Below are the basal-plane lattice thermal conductivity at 300 K, basal-plane thermal expansion coefficient at 300 K and Poisson's ratio for 6 crystals that contain selenium. All values come from PET-OMAD-S calculations that I ran in UPET.

| crystal | structure | basal-plane lattice thermal conductivity at 300 K (W/(m K)) | basal-plane thermal expansion coefficient at 300 K (×10⁻⁶/K) | Poisson's ratio |
|---|---|---|---|---|
| RbLuSe2 | R-3m | 3.23 | 15.5 | 0.226 |
| KInSe2 | I4/mcm | 0.83 | 51.8 | 0.259 |
| NaInSe2 | R-3m | 2.11 | 18.7 | 0.262 |
| YTlSe2 | R-3m | 1.31 | 8.4 | 0.268 |
| ZnCdSe2 | P3m1 | 4.32 | 11.0 | 0.341 |
| MgCdSeS | P3m1 | 8.26 | 0.7 | 0.377 |

Sorting the table by Poisson's ratio puts most crystals in roughly the reverse order by basal-plane thermal expansion coefficient at 300 K, so a higher Poisson's ratio usually means a smaller basal-plane thermal expansion coefficient at 300 K. An example against the trend: KInSe2 has a higher Poisson's ratio than RbLuSe2, 0.259 compared with 0.226, and still a larger basal-plane thermal expansion coefficient at 300 K, 51.8 ×10⁻⁶/K compared with 15.5 ×10⁻⁶/K. No crystal in the table exceeds KInSe2 in basal-plane thermal expansion coefficient at 300 K (51.8 ×10⁻⁶/K), and none falls below MgCdSeS (0.7 ×10⁻⁶/K). KInSe2 and NaInSe2 have nearly the same Poisson's ratio (0.259 and 0.262) but clearly different basal-plane thermal expansion coefficients at 300 K (51.8 ×10⁻⁶/K and 18.7 ×10⁻⁶/K).